This table holds the mean nearest-neighbour distance, bulk modulus and shear modulus of 15 crystals of three elements, calculated with SevenNet-l3i5 in SevenNet 0.13.0.

```
crystal                   mean nearest-neighbour distance (Å)  bulk modulus (GPa)  shear modulus (GPa)
FeNiIr2 (P-6m2)                                         2.542                 326                94.91
CoNi2Rh (C2/m)                                          2.491                 253                98.92
HfTi2C3 (C2/m)                                          2.195                 237               172.63
HfMo4N5 (C2/m)                                          2.128                 228                44.82
Mn2FeSi (Heusler)                                       2.425                 216                78.32
TiW3Si5 (Cm)                                            2.607                 208                70.37
YAlO3 (cubic perovskite)                                2.014                 199               122.86
Co3PdPt2 (P4/mmm)                                       2.659                 178                78.20
NiSnO3 (R3c)                                            2.055                 161                67.91
Mn2InB2 (Cmmm)                                          2.100                 160                59.99
WSe3O12 (R-3)                                           1.837                 106               106.10
TiAl4Cu (Amm2)                                          2.721                  99                24.28
MgScCu2 (Heusler)                                       2.753                  97                31.43
InCu7O4 (P2/m)                                          1.898                  64                 9.32
MgZn7Se8 (Pm)                                           2.492                  54                19.37
```

Set side by side, the mean nearest-neighbour distances and shear moduli of these crystals show no clear pattern. I get the largest mean nearest-neighbour distance for MgScCu2, at 2.753 Å, and the smallest mean nearest-neighbour distance for WSe3O12, at 1.837 Å. CoNi2Rh and MgZn7Se8 have nearly the same mean nearest-neighbour distance (2.491 Å and 2.492 Å) but clearly different shear moduli: 98.92 GPa and 19.37 GPa.